This entry lists 12 point defects in crystals that contain boron together with their change in volume per atom, density of states near the Fermi level, substitution energy and distance to the site's neighbours, which I obtained from r2SCAN calculations in VASP.

\begin{tabular}{lrrrrrr}
\hline
crystal & crystal structure & defect & change in volume (\%) & DOS within 0.4 eV of the Fermi level (states/eV per atom) & substitution energy (eV) & mean distance to neighbours (Å) \\
\hline
CdSnB4 & Pmmm & Al-doped, cell of 24 atoms & -2.72 & 0.25 & -0.60 & 2.606 \\
YB2 & P6/mmm & Sc-doped, cell of 24 atoms & -2.01 & 0.29 & -0.48 & 2.656 \\
YSc3B8 & P6/mmm & C-doped, cell of 24 atoms & -1.50 & 0.27 & 0.54 & 1.744 \\
HfB2 & P6/mmm & Ti-doped, cell of 24 atoms & -1.46 & 0.11 & 0.13 & 2.474 \\
RuB2 & Pmmn & Ni-doped, cell of 24 atoms & -1.20 & 0.28 & 1.57 & 2.134 \\
ScCo3B2 & P6/mmm & Hf-doped, cell of 36 atoms & -0.09 & 0.52 & -0.30 & 2.835 \\
MoB2 & P6/mmm & C-doped, cell of 24 atoms & 0.40 & 0.44 & 1.94 & 1.634 \\
ThWB4 & Cmmm & Ta-doped, cell of 24 atoms & 0.83 & 0.23 & -0.79 & 2.465 \\
MnB2 & P6/mmm & Cu-doped, cell of 24 atoms & 1.36 & 0.19 & 2.61 & 2.317 \\
W2B & I4/mcm & Ga-doped, cell of 24 atoms & 2.99 & 0.51 & 2.33 & 2.483 \\
SrHfB2C2 & P-3m1 & P-doped, cell of 24 atoms & 4.87 & 0.24 & 0.79 & 1.911 \\
ReB2 & P6\_3/mmc & Se-doped, cell of 24 atoms & 5.07 & 0.15 & 5.21 & 2.094 \\
\hline
\end{tabular}

- Se-doped ReB2 has the largest change in volume per atom in the table, 5.07 %, and Al-doped CdSnB4 the smallest, -2.72 %.
- Where the change in volume per atom is larger, the substitution energy tends to be higher too, with some exceptions.
- Ta-doped ThWB4 does not fit this: its change in volume per atom is larger than that of C-doped YSc3B8 (0.83 % against -1.50 %), yet its substitution energy is lower (-0.79 eV against 0.54 eV).

For the defect energies I assume neutral defects and atoms exchanged with the pure elements.